# Calculated band gaps of crystals that contain sulfur

Using VASP 6.6.1 with PBE, we computed the band gaps for a set of 10 crystals that contain sulfur, listed in the table that follows. The column with the mean atomic mass needs no calculation, since it follows from the chemical formula.

| crystal | band gap (eV) | mean atomic mass (u) |
|---|---|---|
| NaS2 (I-42d) | 2.0 | 29.0 |
| ZnGa4HgS8 (C2) | 1.6 | 57.2 |
| LuScS3 (R-3c) | 1.6 | 63.2 |
| Al4InCuS8 (R3m) | 1.0 | 38.8 |
| Cd2BiAsS6 (P312) | 0.3 | 70.1 |
| Zn2CdHg3S6 (P3m1) | 0.2 | 86.4 |
| CdHg3Te2S2 (P4/mmm) | 0.0 | 129.2 |
| SnBi2SeS2 (Immm) | 0.0 | 113.3 |
| Na2LiAs3S6 (P2/m) | 0.0 | 39.2 |
| LuTaS2 (R-3m) | 0.0 | 105.0 |

Al4InCuS8 and Na2LiAs3S6 have nearly the same mean atomic mass (38.8 u and 39.2 u), but their values of band gap differ clearly: 1.0 eV against 0.0 eV. There is a general tendency for a higher mean atomic mass to come with a smaller band gap, with some exceptions. Compare Cd2BiAsS6 with Na2LiAs3S6: the mean atomic mass is higher for Cd2BiAsS6 (70.1 u against 39.2 u), while the band gap is larger (0.3 eV against 0.0 eV). Of all the crystals, 3 contain cadmium. Their mean band gap is 0.2 eV, against 0.9 eV for the remaining ones. Measured band gaps are usually larger than those calculated with PBE. Not every crystal here is known to be makeable. Calculations of this kind can't settle that, and some exist only on paper.